# Results for crystals of space group P4/mmm: density and volume per atom

The table lists the density and volume per atom of 8 crystals of space group P4/mmm, calculated with PBEsol+D3(BJ) in GPAW. The mean atomic mass in the table was obtained from the chemical formula and was not a result of the calculations.

| crystal | density (g/cm³) | volume per atom (Å³) | mean atomic mass (u) |
|---|---|---|---|
| NiPt | 16.8 | 12.6 | 127 |
| Ta2CN | 15.3 | 10.5 | 97 |
| ZrTiN2 | 6.7 | 10.4 | 42 |
| AlNi | 6.2 | 11.5 | 43 |
| CuO | 6.2 | 10.7 | 40 |
| FeSi2 | 5.2 | 12.0 | 37 |
| MgCdS2 | 4.6 | 18.1 | 50 |
| MgSi | 2.7 | 16.2 | 26 |

On the whole, the density and the mean atomic mass rose together: crystals whose density was higher mostly also had a higher mean atomic mass. An exception was CuO, whose density of 6.2 g/cm³ exceeded the 4.6 g/cm³ of MgCdS2, while its mean atomic mass of 40 u was lower than the 50 u of MgCdS2. The lower density of MgCdS2 compared with CuO, despite its heavier atoms, is explained by the volume per atom: 18.1 Å³ for MgCdS2 against 10.7 Å³ for CuO. With 16.8 g/cm³, NiPt showed the highest density of all entries. At the other end, the density of MgSi was 2.7 g/cm³.